This section reports the densities of states near the Fermi level of 14 crystals that contain platinum. The values were computed at the r2SCAN+SOC level using the unnamed code. Before these calculations, all structures were relaxed with r2SCAN. Unlike the other columns, the mean atomic mass comes from the formula alone.

```json
[
  {"crystal": "TaPt2Mo", "structure": "Pmm2", "DOS within 0.2 eV of the Fermi level (states/eV per atom)": 0.45, "mean atomic mass (u)": 166.77},
  {"crystal": "TiPt3", "structure": "Cu3Au type", "DOS within 0.2 eV of the Fermi level (states/eV per atom)": 0.35, "mean atomic mass (u)": 158.28},
  {"crystal": "Sr2HgPt", "structure": "R3m", "DOS within 0.2 eV of the Fermi level (states/eV per atom)": 0.57, "mean atomic mass (u)": 142.73},
  {"crystal": "Al3Pt5", "structure": "Cmmm", "DOS within 0.2 eV of the Fermi level (states/eV per atom)": 0.31, "mean atomic mass (u)": 132.04},
  {"crystal": "AlCu3Pt4", "structure": "I4/mmm", "DOS within 0.2 eV of the Fermi level (states/eV per atom)": 0.39, "mean atomic mass (u)": 124.74},
  {"crystal": "Sr2CdPt", "structure": "R3m", "DOS within 0.2 eV of the Fermi level (states/eV per atom)": 0.58, "mean atomic mass (u)": 120.68},
  {"crystal": "Sr2AgPt", "structure": "R3m", "DOS within 0.2 eV of the Fermi level (states/eV per atom)": 0.64, "mean atomic mass (u)": 119.55},
  {"crystal": "BaPt4Si4", "structure": "I4/m", "DOS within 0.2 eV of the Fermi level (states/eV per atom)": 0.24, "mean atomic mass (u)": 114.44},
  {"crystal": "PtIrSi2", "structure": "Pmn2_1", "DOS within 0.2 eV of the Fermi level (states/eV per atom)": 0.12, "mean atomic mass (u)": 110.87},
  {"crystal": "TiPtMo2", "structure": "P4_2/mmc", "DOS within 0.2 eV of the Fermi level (states/eV per atom)": 1.19, "mean atomic mass (u)": 108.71},
  {"crystal": "Pt4GeS5", "structure": "R-3m", "DOS within 0.2 eV of the Fermi level (states/eV per atom)": 0.45, "mean atomic mass (u)": 101.33},
  {"crystal": "PdPtSiGe", "structure": "Pmc2_1", "DOS within 0.2 eV of the Fermi level (states/eV per atom)": 0.24, "mean atomic mass (u)": 100.55},
  {"crystal": "Sr2LiPt", "structure": "R3m", "DOS within 0.2 eV of the Fermi level (states/eV per atom)": 0.65, "mean atomic mass (u)": 94.32},
  {"crystal": "Al4CuPt", "structure": "R-3m", "DOS within 0.2 eV of the Fermi level (states/eV per atom)": 0.33, "mean atomic mass (u)": 61.09}
]
```

Knowing the density of states near the Fermi level of a crystal in this table says little about its mean atomic mass. Averaged over the 3 crystals that contain silicon, the density of states near the Fermi level is 0.20 states/eV per atom. The remaining crystals average 0.54 states/eV per atom.